This table gives calculated values of the distance to the site's neighbours, substitution energy and change in volume per atom for 10 point defects in crystals that contain phosphorus. All values come from PBEsol calculations run in VASP.

```
crystal	crystal structure	defect	mean distance to neighbours (Å)	substitution energy (eV)	change in volume (%)
AlGaIn3P5	R3m	Sb-doped, cell of 40 atoms	2.6358	1.968	1.55
AlGa4InP6	P3m1	Fe-doped, cell of 36 atoms	2.2619	1.724	-0.78
NiSi3P4	I-42m	In-doped, cell of 32 atoms	2.4731	0.751	2.22
In3AsP2	I-4m2	Te-doped, cell of 30 atoms	2.8605	0.659	2.59
In5BP2N4	P3m1	Sn-doped, cell of 36 atoms	2.1230	0.602	0.57
Ga3As2P	Cm	S-doped, cell of 24 atoms	2.4657	0.304	0.29
CdGeP2	I-42d	Sn-doped, cell of 32 atoms	2.4968	0.122	1.61
Sb4AsPS4	Cm	Se-doped, cell of 30 atoms	2.7534	0.083	0.76
GaInAsP	P3m1	Zn-doped, cell of 32 atoms	2.3948	-0.047	-2.27
Na4HgP2	R-3m	As-doped, cell of 28 atoms	2.4767	-0.100	0.94
```

As a tendency, a crystal with a larger distance to the site's neighbours also has a larger change in volume per atom. Se-doped Sb4AsPS4 and In-doped NiSi3P4 go against this tendency. The distance to the site's neighbours is 2.7534 Å for Se-doped Sb4AsPS4 and 2.4731 Å for In-doped NiSi3P4, so it is larger for Se-doped Sb4AsPS4, but the change in volume per atom of Se-doped Sb4AsPS4 is smaller: 0.76 % compared with 2.22 %. Comparing Zn-doped GaInAsP with Sn-doped In5BP2N4 gives another case of this kind. Of the two, Zn-doped GaInAsP has the larger distance to the site's neighbours (2.3948 Å, compared with 2.1230 Å), yet its change in volume per atom (-2.27 %) is smaller than that of Sn-doped In5BP2N4 (0.57 %). The largest distance to the site's neighbours in the table belongs to Te-doped In3AsP2 and the smallest distance to the site's neighbours to Sn-doped In5BP2N4. Averaged over the 4 crystals that contain arsenic, the distance to the site's neighbours comes to 2.6186 Å. The other crystals average 2.4112 Å. We treat the defects as neutral and take the pure elements as the source and sink for the exchanged atoms.